Calculated density of states near the Fermi level and Fermi velocity for crystals with the Heusler structure

This table holds calculated values of the density of states near the Fermi level and Fermi velocity for 13 crystals with the Heusler structure. The calculations were done in SIESTA at the LDA level. The crystal structures used here had been relaxed beforehand with PBE. We should keep in mind that the mean atomic mass comes from the formula alone, not from the calculations.

\begin{tabular}{lrrr}
\hline
crystal & DOS within 0.2 eV of the Fermi level (states/eV per atom) & mean Fermi velocity (×10⁵ m/s) & mean atomic mass (u) \\
\hline
Cd2RhW & 2.00 & 1.506 & 128 \\
CoAg2Sn & 1.52 & 1.932 & 98 \\
TiAl2Pt & 0.89 & 2.445 & 74 \\
Ta2CoMo & 0.87 & 3.038 & 129 \\
MgScAg2 & 0.73 & 4.893 & 71 \\
LiSc2Pt & 0.73 & 2.369 & 73 \\
Sc2PdPt & 0.69 & 5.624 & 98 \\
ScCdAg2 & 0.68 & 4.957 & 93 \\
MnNi2Sn & 0.67 & 4.317 & 73 \\
Sc2ZnPt & 0.59 & 4.320 & 88 \\
ScAlAg2 & 0.41 & 6.017 & 72 \\
Zn2AuPd & 0.31 & 11.633 & 109 \\
Ag2AuSn & 0.29 & 10.791 & 133 \\
\hline
\end{tabular}

For the Fermi velocity, the two extremes are Zn2AuPd, at 11.633 ×10⁵ m/s, and Cd2RhW, at 1.506 ×10⁵ m/s. There is a general tendency for the Fermi velocity to be lower in crystals whose density of states near the Fermi level is higher. Compare Sc2PdPt with Sc2ZnPt. Although the density of states near the Fermi level of Sc2PdPt (0.69 states/eV per atom) is higher than that of Sc2ZnPt (0.59 states/eV per atom), the Fermi velocity of Sc2PdPt (5.624 ×10⁵ m/s) is higher than that of Sc2ZnPt (4.320 ×10⁵ m/s).